Calculations with r2SCAN in GPAW 26.7.0 gave the volume per atom and formation energy of 9 crystals of three elements. The table below shows the results. The mean atomic mass is not a calculated result. It follows from the chemical formula.

```
crystal   structure  volume per atom (Å³)  mean atomic mass (u)  formation energy (eV/atom)
PdBiTe        P2_13                25.321                 147.7                       -0.36
TlMo6Te8        R-3                26.133                 120.1                       -0.31
Ta5NbN3          Cm                13.332                 115.5                       -1.03
CsIrS2         R-3m                25.738                  97.3                       -0.50
VCu3Se4       I-43m                18.071                  69.7                       -0.07
InGeB      P6_3/mmc                18.945                  66.1                        0.45
Ti3BeGa2      P-3m1                14.675                  48.7                       -0.30
Si4GeC3       P-43m                12.749                  27.6                        0.19
CaMg2N2       P-3m1                13.125                  23.3                       -0.96
```

The volume per atom and the mean atomic mass tend to rise together. A larger volume per atom usually goes with a higher mean atomic mass. InGeB goes against this tendency when set beside Ta5NbN3. Its volume per atom is larger (18.945 Å³ against 13.332 Å³). Its mean atomic mass is lower (66.1 u against 115.5 u). A similar volume per atom does not mean a similar mean atomic mass. Ta5NbN3 and CaMg2N2 have a volume per atom of 13.332 Å³ and 13.125 Å³, but a mean atomic mass of 115.5 u and 23.3 u. The volume per atom ranges from 12.749 Å³ for Si4GeC3 to 26.133 Å³ for TlMo6Te8.